Calculated maximum gap near the Fermi level and defect formation energy of 15 oxygen vacancies are given below. Method: PBEsol. Program: GPAW 26.7.0.

```
crystal      crystal structure                                               defect  max. gap near the Fermi level (eV)  defect formation energy (eV)
TiGeO4                    Cmmm  O vacancy (next to 1 Ge and 2 Ti), cell of 23 atoms                                1.13                           4.4
As2O5                     Fdd2            O vacancy (site 3 of 3), cell of 27 atoms                                1.45                           2.3
HfGeO4                    Cmmm  O vacancy (next to 1 Ge and 2 Hf), cell of 23 atoms                                1.66                           5.2
Ba3SrMo4O16                 P1          O vacancy (site 16 of 16), cell of 23 atoms                                2.66                           5.2
HfSnO4                    Cmmm  O vacancy (next to 2 Hf and 1 Sn), cell of 23 atoms                                2.14                           4.9
Sn3PbO8                   Cmmm            O vacancy (site 2 of 3), cell of 23 atoms                                1.14                           2.6
YNbO4                     P2_1            O vacancy (site 1 of 4), cell of 23 atoms                                2.59                           5.4
Zn4SiGeO8                  I-4           O vacancy (next to 1 Si), cell of 27 atoms                                2.43                           4.9
TiSiO4                    Cmmm  O vacancy (next to 1 Si and 2 Ti), cell of 23 atoms                                1.61                           4.9
MgZnAl4O8                F-43m  O vacancy (next to 3 Al and 1 Zn), cell of 27 atoms                                2.60                           5.8
MgZn5O6                     R3            O vacancy (site 3 of 4), cell of 23 atoms                                1.43                           4.3
ZrO2                      C2/m            O vacancy (site 2 of 4), cell of 35 atoms                                3.17                           6.5
HfTi3O8                   Immm            O vacancy (site 1 of 3), cell of 35 atoms                                2.46                           5.8
SnSiO4                    Cmmm            O vacancy (4-fold site), cell of 23 atoms                                2.26                           3.7
Y2O3                     P-3m1            O vacancy (4-fold site), cell of 29 atoms                                2.83                           6.6
```

Maximum gap near the Fermi level ranges from 1.13 eV for the O vacancy in TiGeO4 to 3.17 eV for the O vacancy in ZrO2. In most cases, the higher the defect formation energy, the larger the maximum gap near the Fermi level. The O vacancy in TiGeO4 and the O vacancy in As2O5 depart from this. The defect formation energy of the O vacancy in TiGeO4 is higher (4.4 eV against 2.3 eV), but its maximum gap near the Fermi level is smaller (1.13 eV against 1.45 eV). All defects are neutral, and their energies are for atom exchange with the pure elements.